Below are 8 crystals that contain sulfur with their band gap and formation energy, all computed at the AM05 level using VASP.

```
crystal               band gap (eV)  formation energy (eV/atom)
SnPb3S4 (C2/m)                 0.00                     −0.4711
Hg5Se2S3 (I-4m2)               0.00                     −0.1713
Ta3VS10 (Amm2)                 0.33                     −0.4730
Cd5Se2S3 (I-4m2)               0.81                     −0.5772
VCu3Se2S2 (Cmm2)               0.88                     −0.5261
AgHgSCl (Pmma)                 1.32                     −0.3044
LiInSeS (I2_12_12_1)           1.96                     −0.8680
LiGaSeS (I2_12_12_1)           2.62                     −0.9343
```

Of all entries, Hg5Se2S3 has the highest formation energy, at −0.1713 eV/atom, and LiGaSeS the lowest, at −0.9343 eV/atom. Broadly, a larger band gap goes with a lower formation energy in this set. AgHgSCl runs against this trend: its band gap is larger than that of Ta3VS10 (1.32 eV against 0.33 eV), yet its formation energy, at −0.3044 eV/atom, is higher than the −0.4730 eV/atom of Ta3VS10.